The table lists 12 point defects in crystals that contain selenium. For each, it gives the maximum gap near the Fermi level and distance to the site's neighbours. All values were calculated with PBEsol in GPAW 26.7.0.

| crystal | crystal structure | defect | max. gap near the Fermi level (eV) | mean distance to neighbours (Å) |
|---|---|---|---|---|
| Ge2TeSe | Cm | 11.1% Bi, −1% biaxial strain in the (010) plane | 0.2 | 2.9365 |
| TiSeS | – | 14.3% Fe, sheet | 0.3 | 2.3631 |
| ZnCdTeSe | Pmm2 | 12.5% Bi | 0.3 | 2.7249 |
| Zn3CdTeSe3 | Cm | 16.7% Sb | 0.4 | 2.8617 |
| Mo2TeSeS2 | – | 12.5% Fe, sheet | 0.4 | 2.3747 |
| LiGa2CuSe4 | I-4 | Sn-doped, cell of 32 atoms | 0.4 | 2.6907 |
| As2Se3 | – | 5.56% I, sheet | 0.5 | 2.7795 |
| MgCd4Te4Se | Cm | 12.5% Sb | 0.6 | 2.7535 |
| SnSe2 | – | Ga-doped, sheet, cell of 36 atoms | 0.6 | 2.6200 |
| Cd3SeS2 | Cmc2_1 | 5.56% Al | 0.9 | 2.3738 |
| Zn4SeS3 | P3m1 | 8.33% As | 1.3 | 2.3775 |
| Sr4Se3S | R-3m | Cl-doped, cell of 32 atoms | 2.1 | 3.1138 |

The top value of the distance to the site's neighbours belongs to Cl-doped Sr4Se3S: 3.1138 Å. The bottom value belongs to TiSeS with 14.3% Fe: 2.3631 Å. The maximum gap near the Fermi level and the distance to the site's neighbours show no clear relation in this table.